For 8 crystals that contain selenium, the table gives the band gap, effective hole mass and effective electron mass. These values come from calculations with PBE+D3(BJ), carried out in the unnamed plane-wave code.

| crystal | band gap (eV) | hole mass (mₑ) | electron mass (mₑ) |
|---|---|---|---|
| Al3Tl3TeSe5 (Cm) | 0.6 | 0.2 | 0.1 |
| Sb2TeSeS (R3m) | 0.5 | 0.2 | 0.2 |
| AlGa3In4Se6S2 (P3m1) | 0.5 | 0.2 | 0.1 |
| Sn5Se3S7 (P3m1) | 0.4 | 0.6 | 0.4 |
| Sn3Se5S (Cm) | 0.5 | 0.6 | 0.3 |
| Al6In2Te2Se3S3 (P3m1) | 0.8 | 0.7 | 0.9 |
| MgSbSe3 (R-3) | 0.9 | 0.9 | 0.5 |
| W2TeSe3 (P3m1) | 0.7 | 1.0 | 0.4 |

The effective hole mass and the effective electron mass tend to move together. A larger effective hole mass usually comes with a larger effective electron mass, but not in every case. One exception is W2TeSe3 compared with Al6In2Te2Se3S3. Although the effective hole mass of W2TeSe3 is larger, at 1.0 mₑ against 0.7 mₑ, its effective electron mass of 0.4 mₑ is smaller than the 0.9 mₑ of Al6In2Te2Se3S3.

As a rule, band gaps from PBE+D3(BJ) fall below the measured ones.